Crystals of space group Pm: calculated volume per atom and maximum zone-centre phonon frequency without LO shift

Below are calculated values of the volume per atom and maximum zone-centre phonon frequency without LO shift for 14 crystals of space group Pm. The method is SevenNet-l3i5, and the program is SevenNet 0.13.0.

| crystal | volume per atom (Å³) | max. phonon at Γ, no LO shift (cm⁻¹) |
|---|---|---|
| WSiC2 | 11.66 | 902.70 |
| Si5GeSn2 | 24.22 | 421.07 |
| PdPt3Si4 | 15.34 | 363.47 |
| AlIn3O6 | 12.76 | 707.02 |
| Pd2Pt2Si3Ge | 15.68 | 350.42 |
| PdPtSi | 14.66 | 385.72 |
| TiTaNb3Ru5 | 15.92 | 218.19 |
| Ni3PdSi4 | 12.89 | 381.21 |
| Al8As3P5 | 21.72 | 410.36 |
| Cu9Ag3Sn4 | 15.72 | 190.13 |
| Ta2W3C2N3 | 10.67 | 644.96 |
| CoPtIr2Si4 | 14.14 | 414.47 |
| MgZn2CdO4 | 13.44 | 530.42 |
| Cd3HgSeS3 | 27.35 | 262.05 |

The maximum zone-centre phonon frequency without LO shift ranges from 190.13 cm⁻¹ for Cu9Ag3Sn4 to 902.70 cm⁻¹ for WSiC2. Crystals with a larger volume per atom mostly have a lower maximum zone-centre phonon frequency without LO shift. There are exceptions. The tendency fails for Si5GeSn2 and PdPt3Si4. Of the two, Si5GeSn2 has the larger volume per atom, with 24.22 Å³ against 15.34 Å³. But the maximum zone-centre phonon frequency without LO shift of Si5GeSn2 is higher: 421.07 cm⁻¹ against 363.47 cm⁻¹. AlIn3O6 and Ni3PdSi4 have nearly the same volume per atom, 12.76 Å³ and 12.89 Å³. Their maximum zone-centre phonon frequency without LO shift differs clearly, 707.02 cm⁻¹ against 381.21 cm⁻¹.